# Table of mean nearest-neighbour distance and longitudinal speed of sound for crystals of space group Cmmm

Calculations with SevenNet-0 in SevenNet provided the mean nearest-neighbour distance and longitudinal speed of sound of the 13 crystals of space group Cmmm listed here.

```
crystal,mean nearest-neighbour distance (Å),longitudinal speed of sound (km/s)
ZrGeO4,1.96,7.7
TiGeO4,1.93,8.2
Co3PtSi8,2.31,5.2
MnFe7Pt8,2.63,3.8
YbPd3Pt2,2.74,3.9
Ba3ZrSn2O9,2.26,6.2
Co3IrSi8,2.32,5.5
Fe2CoNi2Pt3,2.58,4.1
CoCu3,2.48,4.8
MnCo2Pd5,2.70,4.1
Ni2PtRu3,2.59,4.7
KLiTa2O6,2.14,6.3
ZnCd2Co6Si3,2.42,5.8
```

Of the crystals listed, YbPd3Pt2 has the largest mean nearest-neighbour distance (2.74 Å) and TiGeO4 the smallest (1.93 Å). The longitudinal speed of sound and the mean nearest-neighbour distance tend to run in opposite directions: a higher longitudinal speed of sound usually comes with a smaller mean nearest-neighbour distance. ZnCd2Co6Si3 and Co3PtSi8 run against this tendency. The longitudinal speed of sound is 5.8 km/s for ZnCd2Co6Si3 and 5.2 km/s for Co3PtSi8, but the mean nearest-neighbour distance of ZnCd2Co6Si3, 2.42 Å, is larger than that of Co3PtSi8, 2.31 Å.

Calculations of this kind cannot tell whether each of these crystals can be prepared, and some of them exist only on paper.